Below are the mean nearest-neighbour distance and density of 10 crystals of four elements. They were calculated, not measured. The method was PET-MAD-S 1.6+D3(BJ), and the program was UPET 0.3.1. Unlike the other columns, the mean atomic mass is fixed by the formula.

| crystal | structure | mean nearest-neighbour distance (Å) | mean atomic mass (u) | density (g/cm³) |
|---|---|---|---|---|
| Sr2H2BrCl | P4mm | 2.6865 | 48.8 | 3.97 |
| Al3Ga2InAs6 | P3m1 | 2.4610 | 65.4 | 4.64 |
| Sc4Al2GaN7 | I4mm | 2.0469 | 28.7 | 4.70 |
| Sc2In2Sb3F3 | C2 | 2.4190 | 74.2 | 4.95 |
| Al2Cu2TeSe3 | C2 | 2.4235 | 68.2 | 5.01 |
| Ge2Sn2Se7S | Cm | 2.5752 | 80.6 | 5.55 |
| Ba6BiAsN2 | Fm-3m | 2.9322 | 113.6 | 5.94 |
| YScInN3 | Pmmm | 2.3091 | 48.5 | 6.30 |
| HfSi2SnO8 | Cmmm | 1.8323 | 40.1 | 6.71 |
| Bi2BrClO2 | P4mm | 2.5819 | 94.2 | 7.95 |

In most pairs of crystals, the one with the larger mean nearest-neighbour distance also has the higher mean atomic mass. Sr2H2BrCl does not fit this pattern when set beside Sc2In2Sb3F3. Its mean nearest-neighbour distance is larger, 2.6865 Å against 2.4190 Å. Its mean atomic mass is lower, 48.8 u against 74.2 u. Sorted by mean nearest-neighbour distance, the table starts with HfSi2SnO8 at 1.8323 Å. It ends with Ba6BiAsN2 at 2.9322 Å.